Minimum direct gaps for a set of crystals that contain aluminium

Calculations with PBEsol in SIESTA gave the minimum direct gaps of the 13 crystals that contain aluminium in this table. The geometries come from an earlier relaxation with another method, PBE. The formula alone fixes the mean atomic mass, so it is not a result of the calculations.

```
crystal     structure  minimum direct gap (eV)  mean atomic mass (u)
LuAlGaInO6         Cm                     1.98                    48
ScAlO3         I4/mcm                     2.75                    24
Ba2TaAlO6      P4/mmm                     1.27                    58
La2AlBiO6         R-3                     2.30                    61
Ti2AlPd2P         R3m                     0.55                    61
Ti2AlPt2P         R3m                     0.65                    91
AlInO3             Cm                     1.91                    38
Al2In3As4P        R3m                     0.19                    73
YAl2BN4            Pm                     1.97                    26
GaAlP2           P3m1                     1.52                    40
AlCuS2          I-42d                     1.90                    39
AlHO2            Pnma                     5.46                    15
Sc2Al3CuO8         P1                     2.13                    26
```

The largest minimum direct gap belongs to AlHO2, at 5.46 eV, and the smallest minimum direct gap to Al2In3As4P, at 0.19 eV. As a tendency, the mean atomic mass is lower where the minimum direct gap is larger. The tendency does not hold for La2AlBiO6 against AlCuS2. With a minimum direct gap of 2.30 eV against 1.90 eV, La2AlBiO6 still has a mean atomic mass of 61 u, which is higher than the 39 u of AlCuS2.